# Table of lattice parameter b and effective hole mass for crystals of space group I2_12_12_1

For 8 crystals of space group I2_12_12_1 the lattice parameter b and effective hole mass were computed with LDA, using CP2K, and the results are listed below.

| crystal | b (Å) | hole mass (mₑ) |
|---|---|---|
| MgPbAsP | 6.03 | 0.097 |
| AlGaSbAs | 5.86 | 0.131 |
| GaAgSeS | 5.82 | 0.197 |
| MgSnAsP | 5.98 | 0.201 |
| MgGeAsP | 5.85 | 0.209 |
| MgSiAsP | 5.81 | 0.275 |
| AsNO | 5.00 | 1.846 |
| PNO | 4.71 | 1.853 |

In most cases, a crystal whose effective hole mass is larger has a lattice parameter b that is smaller. The trend does not hold everywhere. MgSnAsP has a larger effective hole mass than AlGaSbAs (0.201 mₑ vs. 0.131 mₑ), and still its lattice parameter b (5.98 Å) is larger than that of AlGaSbAs (5.86 Å).

One caveat: whether all of these crystals can be made is not something this kind of calculation answers, and some exist only on paper.